For each of 14 crystals of space group Pm-3m that contain carbon, the table gives the lattice parameter a and density as calculated with PBE in Quantum ESPRESSO 7.5.

| crystal | a (Å) | density (g/cm³) |
|---|---|---|
| ZnFe3C | 3.7647 | 7.622 |
| AlNi3C | 3.7718 | 6.656 |
| GaNi3C | 3.7843 | 7.899 |
| ScCo3C | 3.8021 | 7.063 |
| Mn3GaC | 3.8069 | 7.421 |
| Fe3HgC | 3.9255 | 10.435 |
| GaW3C | 4.1546 | 14.664 |
| Ti3AlC | 4.1791 | 4.154 |
| Ta4C | 4.3254 | 15.099 |
| TaNb3C4 | 4.4810 | 9.370 |
| Mg3TeC | 4.4979 | 3.878 |
| HfNb3C4 | 4.5203 | 9.084 |
| Zr4C3N | 4.6795 | 6.724 |
| Y3GaC | 4.8597 | 5.042 |

The data show no systematic dependence of density on lattice parameter a.